Here the mean nearest-neighbour distance, formation energy and minimum direct gap of 14 crystals of three elements are shown. Each value was calculated in GPAW, with WC as the method.

```
crystal	structure	mean nearest-neighbour distance (Å)	formation energy (eV/atom)	minimum direct gap (eV)
HfSi5N8	F-43m	1.864	-1.013	3.3
HfSi3C4	Amm2	1.923	-0.036	1.6
MgZnO2	R-3m	2.113	-2.075	2.9
YAl2N3	P-3m1	2.140	-1.289	1.4
YGa2N3	P-3m1	2.206	-0.622	1.4
YInN2	R-3m	2.372	-0.856	1.9
Ga3AsP2	P3m1	2.387	-0.353	1.1
AlAgS2	P3m1	2.401	-0.742	1.8
ZnCdSe2	P3m1	2.490	-0.592	0.6
Mg3AsP	Pmm2	2.608	-0.574	1.2
Mg2SeS	R-3m	2.644	-1.391	2.7
Sr3SO2	P-3m1	2.668	-2.517	2.6
LuAgS2	R-3m	2.692	-1.281	2.1
KMgBi	P4/nmm	3.206	-0.515	0.5
```

In general, the formation energy tends to be lower where the minimum direct gap is larger. This is a tendency, not a strict rule. The trend does not hold everywhere. Compared with ZnCdSe2, HfSi3C4 has a larger minimum direct gap (1.6 eV against 0.6 eV), but its formation energy is higher (-0.036 eV/atom against -0.592 eV/atom). The smallest minimum direct gap in this set, 0.5 eV, belongs to KMgBi, and the largest minimum direct gap, 3.3 eV, belongs to HfSi5N8.